Minimum direct gap and surface energy computed for a set of films that contain barium

The values of minimum direct gap and surface energy shown here for 17 films that contain barium were obtained from calculations with PBE, run in Quantum ESPRESSO.

\begin{tabular}{lrrrr}
\hline
crystal & crystal structure & film & minimum direct gap (eV) & surface energy (J/m²) \\
\hline
BaF2(111) & fluorite & 14.4 Å & 6.127 & 0.276 \\
BaSrF4(11-20) & R-3m & 6.5 Å & 5.165 & 0.453 \\
BaSrCl2F2(110) & Imma & 8.6 Å & 5.095 & 0.360 \\
BaClF(100) & P4/nmm & 6.6 Å & 4.702 & 0.419 \\
BaCl2(110) & fluorite & 7.7 Å & 4.525 & 0.264 \\
Ba2TaBiO6(010) & C2/m & 12.2 Å & 2.624 & 0.585 \\
Ba2YNbO6(110) & Fm-3m & 9.0 Å & 2.314 & 1.195 \\
Ba2SO(11-20) & P3m1 & 4.6 Å & 2.162 & 0.219 \\
Ba2S3(110) & I4\_1md & 4.3 Å & 1.899 & 0.282 \\
BaSrH4(101) & P4/mmm & 10.6 Å & 1.716 & 0.256 \\
BaO(110) & rock salt & 6.0 Å & 0.852 & 0.960 \\
BaCd2TeC(11-20) & P3m1 & 8.8 Å & 0.671 & 0.258 \\
Ba2AgSb(110) & Heusler & 14.8 Å & 0.447 & 0.419 \\
Ba3ZnP2S(110) & P4/mmm & 16.5 Å & 0.435 & 0.316 \\
BaAgO2(001) & Cmcm & 4.4 Å & 0.341 & 0.584 \\
Ba2PdO3(010) & Immm & 8.3 Å & 0.307 & 0.787 \\
Ba3SrBi2(100) & Immm & 10.6 Å & 0.215 & 0.331 \\
\hline
\end{tabular}

Among these crystals, Ba2YNbO6(110) has the highest surface energy, 1.195 J/m², and Ba2SO(11-20) has the lowest, 0.219 J/m². Knowing the surface energy of a crystal in this set says little about its minimum direct gap. Separating the table into crystals that contain oxygen and those that do not gives mean surface energies of 0.722 J/m² for the 6 in the first group and 0.330 J/m² for the rest.